Properties of crystals that contain iodine: minimum direct gap, density and volume per atom

The table below gives the minimum direct gap, density and volume per atom of 10 crystals that contain iodine, all calculated with optB88-vdW in VASP.

| crystal | structure | minimum direct gap (eV) | density (g/cm³) | volume per atom (Å³) |
|---|---|---|---|---|
| TlI | rock salt | 2.0 | 6.4 | 43.071 |
| CuI | zinc blende | 1.1 | 5.7 | 27.896 |
| LiI | wurtzite | 4.4 | 3.4 | 32.530 |
| AgI | P4/nmm | 1.2 | 6.1 | 31.743 |
| CuI | P4/nmm | 1.5 | 5.9 | 26.912 |
| Ca2PI | R-3m | 1.9 | 3.4 | 29.312 |
| Cu4ICl3 | P-43m | 0.6 | 4.7 | 21.637 |
| TlI | Cmcm | 2.1 | 6.9 | 39.694 |
| CdI2 | R-3m | 2.0 | 5.5 | 36.688 |
| CuI | R3m | 1.1 | 5.7 | 27.912 |

Crystals with a larger minimum direct gap tend to have a larger volume per atom as well, although the relation is not strict. Compared with TlI (rock salt), LiI has the larger minimum direct gap (4.4 eV against 2.0 eV) and yet the smaller volume per atom (32.530 Å³ against 43.071 Å³). Crystals that contain copper, 4 in number, show a mean minimum direct gap of 1.1 eV, compared with 2.3 eV for the rest.